# Ionisation energy, electron affinity and band gap of single layers

Using rVV10 as implemented in the unnamed plane-wave code, the ionisation energy, electron affinity and band gap of 10 single layers were calculated. The results are shown below.

| crystal | ionisation energy (eV) | electron affinity (eV) | band gap (eV) |
|---|---|---|---|
| CoMoTeO6 | 6.4 | 5.72 | 0.64 |
| ZrS3 | 6.2 | 4.97 | 1.20 |
| SiP | 5.9 | 4.04 | 1.88 |
| CdNiCl4 | 7.2 | 5.76 | 1.44 |
| CrSBr | 6.0 | 5.42 | 0.61 |
| MnZnCl4 | 6.4 | 4.72 | 1.71 |
| Ge3As2P | 5.5 | 4.09 | 1.40 |
| WSe2 | 5.2 | 3.70 | 1.52 |
| SnS | 4.8 | 3.24 | 1.54 |
| Nb2S5 | 6.7 | 5.80 | 0.86 |

Crystals with a higher ionisation energy mostly also have a larger electron affinity. For MnZnCl4 (ionisation energy 6.4 eV, electron affinity 4.72 eV) and CrSBr (ionisation energy 6.0 eV, electron affinity 5.42 eV), the tendency fails: the higher ionisation energy belongs to MnZnCl4, yet its electron affinity is smaller. At 7.2 eV, the ionisation energy of CdNiCl4 is the highest listed here. The lowest value, 4.8 eV, is that of SnS.